## Crystals of space group P2/m: longitudinal speed of sound and mean nearest-neighbour distance

We calculated the longitudinal speed of sound and mean nearest-neighbour distance of 18 crystals of space group P2/m. The method was PET-OMat-S+D3(BJ), and the program was UPET 0.3.1.

```
crystal	longitudinal speed of sound (km/s)	mean nearest-neighbour distance (Å)
Sc5AlN6	9.87	2.19
Sc7InN8	8.95	2.23
Y2ScAlN4	8.02	2.24
Sc3AlIn2N6	7.97	2.20
YAl2InN4	7.81	2.14
YSc2InN4	7.64	2.28
YScAlInN4	7.48	2.19
Y3Sc2InN6	7.43	2.32
ScAlIn2N4	7.26	2.18
Sc2AlIn3N6	7.11	2.20
FeSeS	6.89	2.27
Ca2Mg4Se3S3	6.05	2.69
CaSc2Te2Se2	4.18	2.75
CaYScTe2Se2	4.02	2.79
MgAlSe2I	3.75	2.60
Al2PBrCl2	3.21	2.26
BiSbTe3	2.84	3.05
K8SnPbI12	2.34	3.35
```

Longitudinal speed of sound and mean nearest-neighbour distance tend to move in opposite directions. Where the longitudinal speed of sound is higher, the mean nearest-neighbour distance is usually smaller. Y2ScAlN4 and ScAlIn2N4 run against this trend. Y2ScAlN4 has the higher longitudinal speed of sound (8.02 km/s against 7.26 km/s). Yet its mean nearest-neighbour distance is larger, at 2.24 Å against 2.18 Å. YSc2InN4 and Sc2AlIn3N6 form another exception. The longitudinal speed of sound of YSc2InN4 (7.64 km/s) is higher than that of Sc2AlIn3N6 (7.11 km/s). The mean nearest-neighbour distance of YSc2InN4 (2.28 Å) is, however, larger than that of Sc2AlIn3N6 (2.20 Å). The mean nearest-neighbour distance of K8SnPbI12 is the largest in this set, at 3.35 Å. At the other end, YAl2InN4 has a mean nearest-neighbour distance of 2.14 Å.